The minimum direct gap, mean nearest-neighbour distance and density of crystals of two elements

Using VASP 6.6.1 at the TM level, we calculated the minimum direct gap, mean nearest-neighbour distance and density of 12 crystals of two elements. The table summarizes the results. Mean atomic masses follow from the composition and are not outputs of the calculations.

| crystal | structure | minimum direct gap (eV) | mean nearest-neighbour distance (Å) | mean atomic mass (u) | density (g/cm³) |
|---|---|---|---|---|---|
| Au2Se | Pn-3m | 1.96 | 2.383 | 158 | 9.421 |
| MgTe | R3m | 2.83 | 2.781 | 76 | 3.804 |
| Ca3Sb2 | P-3m1 | 1.06 | 3.165 | 73 | 3.753 |
| SiGe3 | P3m1 | 0.23 | 2.401 | 61 | 4.741 |
| SrO | rock salt | 3.23 | 2.585 | 52 | 4.978 |
| GeS2 | I-42d | 2.95 | 2.226 | 46 | 3.311 |
| GeO2 | Pbcn | 2.10 | 1.877 | 35 | 6.250 |
| SiS2 | I-42d | 3.09 | 2.136 | 31 | 2.394 |
| AlN | wurtzite | 4.29 | 1.887 | 20 | 3.275 |
| AlN | P4_2/mnm | 3.91 | 1.863 | 20 | 3.148 |
| Al2O3 | R3m | 4.23 | 1.866 | 20 | 3.733 |
| BN | zinc blende | 9.13 | 1.563 | 12 | 3.507 |

In most cases, the mean atomic mass is lower where the minimum direct gap is larger. The trend does not hold for Au2Se and SiGe3. Although the minimum direct gap of Au2Se is larger (1.96 eV versus 0.23 eV), its mean atomic mass, 158 u, is higher than that of SiGe3, 61 u.